For 10 platinum vacancies, density of states near the Fermi level, outward shift of the neighbours and maximum shift of a host atom were calculated with PBEsol using GPAW. The results are given below.

```
crystal     crystal structure                                       defect  DOS within 0.4 eV of the Fermi level (states/eV per atom)  mean outward shift of neighbours (Å)  max. shift of a host atom (Å)
Pt2Ge                   P-62m  Pt vacancy (10-fold site), cell of 26 atoms                                                       0.25                                -0.119                           0.25
SrPtGe3                  I4mm                 Pt vacancy, cell of 24 atoms                                                       0.34                                -0.110                           0.14
PtGe2                    Pnnm                 Pt vacancy, cell of 23 atoms                                                       0.39                                -0.140                           0.20
Al2Pt            antifluorite                 Pt vacancy, cell of 23 atoms                                                       0.40                                 0.022                           0.02
PtBi2                  I4/mmm                 Pt vacancy, cell of 26 atoms                                                       0.41                                 0.028                           0.19
GaInPt           half-Heusler                 Pt vacancy, cell of 23 atoms                                                       0.44                                -0.093                           0.29
SrPt2             cubic Laves                 Pt vacancy, cell of 23 atoms                                                       0.54                                 0.035                           0.08
CuPt                     R-3m                 Pt vacancy, cell of 31 atoms                                                       0.55                                -0.049                           0.06
YPt3               Cu3Au type                 Pt vacancy, cell of 31 atoms                                                       0.57                                -0.028                           0.10
ScTaGa2Pt2             Pmc2_1   Pt vacancy (4-fold site), cell of 23 atoms                                                       0.58                                -0.574                           0.98
```

Density of states near the Fermi level ranges from 0.25 states/eV per atom for the Pt vacancy in Pt2Ge to 0.58 states/eV per atom for the Pt vacancy in ScTaGa2Pt2. The values of density of states near the Fermi level and outward shift of the neighbours in the table are not related in a clear way.